Here you find 13 crystals of space group P4/mmm that contain tellurium with their elastic constant C12, elastic constant C11 and minimum optical phonon frequency, each calculated with MACE-MPA-0 in MACE 0.3.16.

| crystal | C12 (GPa) | C11 (GPa) | min. optical phonon at Γ (cm⁻¹) |
|---|---|---|---|
| MnGe3TeSe3 | 19.0 | 140.1 | −83 |
| Cd2Sn2Te3Se | 34.2 | 66.2 | −53 |
| CuGe3TeSe3 | 18.4 | 135.2 | −79 |
| WTeO6 | 7.4 | 474.5 | 34 |
| CaTiTeO2 | 115.3 | 211.5 | −445 |
| In2TeSe | 35.3 | 52.7 | −51 |
| YPbPTe | 50.8 | 87.0 | −58 |
| GaCuTeSe | 57.3 | 97.8 | −89 |
| MgSnTeS | 44.0 | 89.9 | −164 |
| BaSnTeO2 | 82.2 | 123.6 | −112 |
| SrZrTeO2 | 98.3 | 188.2 | −210 |
| La2Ti2TeO5 | 136.9 | 213.8 | −134 |
| TiCdTeO2 | 94.7 | 286.1 | −337 |

The minimum optical phonon frequency ranges from −445 cm⁻¹ for CaTiTeO2 up to 34 cm⁻¹ for WTeO6. The elastic constant C12 and the minimum optical phonon frequency mostly move in opposite directions: where the elastic constant C12 is higher, the minimum optical phonon frequency is usually lower.

The tendency breaks for In2TeSe and CuGe3TeSe3. With 35.3 GPa against 18.4 GPa, the elastic constant C12 of In2TeSe is higher, yet its minimum optical phonon frequency (−51 cm⁻¹) is higher than that of CuGe3TeSe3 (−79 cm⁻¹). If you average the minimum optical phonon frequency over the 3 crystals that contain titanium, you get −305 cm⁻¹. For the remaining crystals you get −86 cm⁻¹. In this table, a negative frequency stands for an imaginary one. An imaginary frequency tells you that the structure is not stable in this form.